### Table of density, volume per atom and formation energy for crystals of space group P6_3/mmc

The table below lists density, volume per atom and formation energy for 12 crystals of space group P6_3/mmc, all calculated with PBE in VASP.

| crystal | density (g/cm³) | volume per atom (Å³) | formation energy (eV/atom) |
|---|---|---|---|
| ScInS3 | 3.599 | 23.62 | −1.09 |
| Na2S | 2.091 | 20.66 | −0.97 |
| NbP | 5.304 | 19.39 | −0.59 |
| LaZnNi2 | 8.022 | 16.65 | −0.34 |
| MoAs | 8.658 | 16.39 | −0.21 |
| Pt2Ge | 16.024 | 15.99 | −0.22 |
| TiPd3 | 10.094 | 15.10 | −0.64 |
| GaOs3 | 18.400 | 14.45 | 0.37 |
| Zr4AlN3 | 6.297 | 14.30 | −1.45 |
| Al5Ni2 | 4.199 | 14.25 | −0.42 |
| ScN | 3.604 | 13.58 | −1.82 |
| Ag2B3 | 6.960 | 11.84 | 0.80 |

Crystals with a higher density tend to have a higher formation energy as well. Compared with Ag2B3, Pt2Ge has a higher density, 16.024 g/cm³ against 6.960 g/cm³. Even so, its formation energy of −0.22 eV/atom is lower than that of Ag2B3, 0.80 eV/atom. Also at odds with the tendency is TiPd3 relative to LaZnNi2. Its density (10.094 g/cm³) is higher than that of LaZnNi2 (8.022 g/cm³), and still its formation energy (−0.64 eV/atom) is lower than the value for LaZnNi2 (−0.34 eV/atom). The density ranges from 2.091 g/cm³ for Na2S to 18.400 g/cm³ for GaOs3.